None of the values in this table are measured. The mean nearest-neighbour distance and entropy at 298 K of these 13 crystals of the Cu3Au type that contain iridium come from PBEsol calculations carried out in VASP 6.6.1.

```
crystal  mean nearest-neighbour distance (Å)  entropy at 298 K (J/(K·mol of atoms))
Ag3Ir                                  2.819                                   39.6
Pt3Ir                                  2.754                                   39.3
CuIr3                                  2.679                                   38.5
PtIr3                                  2.725                                   36.8
Pd3Ir                                  2.727                                   35.5
ZrIr3                                  2.783                                   34.4
RhIr3                                  2.700                                   33.9
Ir3Ru                                  2.698                                   33.5
Cu3Ir                                  2.578                                   33.2
VIr3                                   2.684                                   32.6
TiIr3                                  2.711                                   32.6
Rh3Ir                                  2.681                                   31.7
IrRu3                                  2.674                                   31.4
```

In most cases, going to a crystal with a larger mean nearest-neighbour distance also brings a higher entropy at 298 K. The tendency does not hold everywhere. Take TiIr3 and CuIr3: TiIr3 has the larger mean nearest-neighbour distance, 2.711 Å against 2.679 Å, but its entropy at 298 K of 32.6 J/(K·mol of atoms) is lower than the 38.5 J/(K·mol of atoms) of CuIr3. If we sort the table by entropy at 298 K, Ag3Ir comes out on top with 39.6 J/(K·mol of atoms) and IrRu3 at the bottom with 31.4 J/(K·mol of atoms).